The table below gives the minimum optical phonon frequency, lattice parameter a and formation energy for 9 crystals of space group Pm-3n. All numbers come from PBEsol calculations run in the unnamed plane-wave code.

```
crystal  min. optical phonon at Γ (cm⁻¹)  a (Å)  formation energy (eV/atom)
V3Cu                                 146  4.649                       0.037
V3Si                                  95  4.650                      -0.515
V3As                                 153  4.672                      -0.519
V3Ge                                 130  4.705                      -0.389
Re3Si                                -66  4.827                       0.217
GaRe3                                 59  4.872                       0.262
V3Sn                                  92  4.900                      -0.113
MgTa3                                 28  5.229                       0.356
Zr3Al                                122  5.479                      -0.263
```

The formation energy and the minimum optical phonon frequency seem to move in opposite directions. There may be exceptions to this. Comparing V3Cu and V3Si shows an exception. The formation energy is higher for V3Cu (0.037 eV/atom) than for V3Si (-0.515 eV/atom). The minimum optical phonon frequency, however, is higher for V3Cu (146 cm⁻¹) than for V3Si (95 cm⁻¹).

The table spans values of the minimum optical phonon frequency from -66 cm⁻¹ to 153 cm⁻¹. The top value is found for V3As. The bottom value is found for Re3Si. In the series V3Si 95 cm⁻¹, V3Ge 130 cm⁻¹, V3Sn 92 cm⁻¹, one element is replaced by the next one down its group. The minimum optical phonon frequency rises at some steps and falls at others. We wrote imaginary phonon frequencies as negative numbers in the table. Any negative value therefore shows an instability. The structure is then not stable in this form.